## A table of transverse speed of sound, bulk modulus, Poisson's ratio and volume per atom for crystals that contain sulfur

Collected here are the transverse speed of sound, bulk modulus, Poisson's ratio and volume per atom of 10 crystals that contain sulfur, as obtained from PET-OMat-S calculations in UPET.

```
crystal             transverse speed of sound (km/s)  bulk modulus (GPa)  Poisson's ratio  volume per atom (Å³)
NiS (NiAs type)                                 1.76              129.33             0.44                 13.33
Rb2Pt3Se2S2 (Fmm2)                              0.82               19.13             0.40                 27.80
Cd2HgSe2S (I-4m2)                               1.62               45.49             0.35                 28.91
ZnCd7Te4Se2S2 (Pm)                              1.70               41.18             0.34                 31.16
Zn3CdHg2S6 (P1)                                 2.06               58.47             0.33                 23.21
Zn2Hg3Se2S3 (Cm)                                1.77               51.56             0.33                 25.40
CaTi2S4 (Imma)                                  3.24               72.24             0.31                 21.49
Zn5Te2Se2S (Cm)                                 2.23               51.06             0.29                 25.13
Zn4Be2Te2Se3S (Cm)                              2.42               55.02             0.28                 22.81
Li8Se3S (Pm-3m)                                 3.12               33.12             0.20                 17.37
```

In most cases, a crystal with a higher Poisson's ratio has a lower transverse speed of sound. For NiS and Cd2HgSe2S the tendency does not hold. With 0.44, the Poisson's ratio of NiS is higher than the 0.35 of Cd2HgSe2S, yet its transverse speed of sound, 1.76 km/s, is higher than 1.62 km/s. At one end of the range lies NiS, with a Poisson's ratio of 0.44. At the other lies Li8Se3S, with 0.20.